### Calculated density of states near the Fermi level, work function and maximum atomic spin moment for films that contain palladium

Below you'll find 8 films that contain palladium with their density of states near the Fermi level, work function and maximum atomic spin moment. These are calculated values. The method was LDA, run in SIESTA 5.4.2. The structures were not relaxed with the method used here. That step was done with PBEsol.

| crystal | crystal structure | film | DOS within 0.2 eV of the Fermi level (states/eV per atom) | work function (eV) | max. spin moment of an atom (μB) |
|---|---|---|---|---|---|
| MnPdTe2(10-10) | P-3m1 | 10.7 Å | 0.6 | 4.98 | 3.71 |
| FePd(11-20) | R-3m | 5.3 Å | 0.9 | 4.56 | 3.11 |
| Fe2PdPt(110) | Pmmm | 4.3 Å | 0.9 | 5.12 | 3.02 |
| Fe3CoNiPd(010) | Amm2 | 7.3 Å | 1.1 | 4.58 | 2.96 |
| CrCo2Pd3O6(010) | C2/m | 12.8 Å | 0.5 | 4.77 | 2.42 |
| Co3Pd(100) | Imm2 | 7.7 Å | 1.2 | 4.43 | 1.99 |
| Co3PdPt2O6(010) | C2/m | 4.2 Å | 1.0 | 4.71 | 1.48 |
| NiPd(100) | C2/m | 17.1 Å | 1.7 | 5.34 | 0.85 |

Maximum atomic spin moment and density of states near the Fermi level mostly move in opposite directions. Where the maximum atomic spin moment is larger, the density of states near the Fermi level is usually lower. FePd(11-20) is one case that doesn't fit. Its maximum atomic spin moment of 3.11 μB is larger than the 2.42 μB of CrCo2Pd3O6(010). Its density of states near the Fermi level of 0.9 states/eV per atom is higher than the 0.5 states/eV per atom of CrCo2Pd3O6(010).